### Work function, surface energy and density of states near the Fermi level of films with (101) faces

For 10 films with (101) faces, work function, surface energy and density of states near the Fermi level were calculated with PBEsol using GPAW 26.7.0 and are tabulated below.

| crystal | crystal structure | film | work function (eV) | surface energy (J/m²) | DOS within 0.2 eV of the Fermi level (states/eV per atom) |
|---|---|---|---|---|---|
| CuIr2(101) | I4/mcm | 5.3 Å | 5.176 | 1.9 | 1.2 |
| TlNi2S2(101) | I4/mmm | 10.7 Å | 4.883 | 0.5 | 0.9 |
| TlNi2Se2(101) | I4/mmm | 3.7 Å | 4.525 | 0.5 | 0.8 |
| LaCo2P2(101) | I4/mmm | 10.6 Å | 4.505 | 1.5 | 0.8 |
| LaCo2As2(101) | I4/mmm | 11.2 Å | 4.496 | 1.2 | 0.6 |
| SrNi2As2(101) | I4/mmm | 7.6 Å | 4.429 | 0.9 | 0.6 |
| BaCo2As2(101) | I4/mmm | 3.7 Å | 4.266 | 1.1 | 1.0 |
| BaIr2P2(101) | I4/mmm | 11.3 Å | 4.082 | 1.1 | 0.4 |
| CsMn2P2(101) | I4/mmm | 7.3 Å | 3.809 | 1.0 | 0.4 |
| Hf2Ge(101) | I4/mcm | 8.2 Å | 3.633 | 2.2 | 0.7 |

Here the work function says little about the surface energy. Averaged over the 3 crystals that contain nickel, the surface energy is 0.6 J/m². Over the others it is 1.4 J/m². For TlNi2Se2(101) the work function is 4.525 eV and the surface energy 0.5 J/m², for LaCo2P2(101) they are 4.505 eV and 1.5 J/m². Similar work function, clearly different surface energy.